## Calculated minimum optical phonon frequency and volume per atom of crystals that contain sulfur

Listed: minimum optical phonon frequency and volume per atom of 8 crystals that contain sulfur. All values were calculated with WC in SIESTA.

| crystal | structure | min. optical phonon at Γ (cm⁻¹) | volume per atom (Å³) |
|---|---|---|---|
| RbLaS2 | R-3m | 71.63 | 30.0 |
| CaCd2S3 | Cmmm | -113.33 | 23.7 |
| InS | Pnnm | 37.64 | 23.0 |
| AgGaS2 | I-42d | 25.86 | 21.3 |
| KTiS2 | P-3m1 | 116.60 | 20.0 |
| Cu2AuAsS4 | P-42m | 21.78 | 19.6 |
| Cu2S | Pn-3m | -37.16 | 19.6 |
| GaCuS2 | P3m1 | 58.57 | 16.9 |

In this set, the volume per atom and the minimum optical phonon frequency appear unrelated. A mean volume per atom of 18.7 Å³ is found for the 3 crystals that contain copper, against 23.6 Å³ for the rest. The largest volume per atom in the table is found for RbLaS2 (30.0 Å³), the smallest for GaCuS2 (16.9 Å³). A negative value in the phonon frequency table is to be read as an imaginary frequency. This means the structure is not stable as given.